r2SCAN calculations performed in VASP 6.6.1 provide the minimum direct gaps of the 15 crystals that contain tin collected here. The crystal structures used here had previously been relaxed with PBE. The mean atomic mass is included for reference. It is derived from the formula rather than from the calculations.

| crystal | minimum direct gap (eV) | mean atomic mass (u) |
|---|---|---|
| ScAuSn (half-Heusler) | 1.44 | 120 |
| SnO2 (fluorite) | 1.84 | 50 |
| Ca2ZrSnO6 (P4/mmm) | 3.65 | 39 |
| ZnCdSnO4 (Pmma) | 0.97 | 51 |
| HfSnO4 (I4_1md) | 2.71 | 60 |
| Mg2SiSnN4 (I-4) | 2.80 | 31 |
| ZrSnSe2S2 (C2) | 1.35 | 72 |
| ZnSn2PbO4 (I4mm) | 1.96 | 72 |
| SnPS3 (P2_1/c) | 2.13 | 49 |
| Sn2TeS (Pm) | 0.75 | 99 |
| GeSnTe2 (R-3m) | 0.34 | 112 |
| SnPb2Se2S (P3m1) | 0.38 | 121 |
| NaScSn2O6 (I-42m) | 2.21 | 40 |
| SnTe (rock salt) | 0.17 | 123 |
| SnSiO4 (P2_1/c) | 2.51 | 35 |

Ca2ZrSnO6 and SnTe mark the two ends of the minimum direct gap range, at 3.65 eV and 0.17 eV respectively. A larger minimum direct gap is, for most entries, accompanied by a lower mean atomic mass. One exception concerns HfSnO4 and SnPS3. The minimum direct gap is larger for HfSnO4 (2.71 eV) than for SnPS3 (2.13 eV), whereas the mean atomic mass is higher for HfSnO4 (60 u) than for SnPS3 (49 u). The 3 crystals that contain tellurium have a mean minimum direct gap of 0.42 eV, compared with 2.00 eV for the others.

Whether each of these crystals can actually be made is not established by such calculations. Some are known only on paper.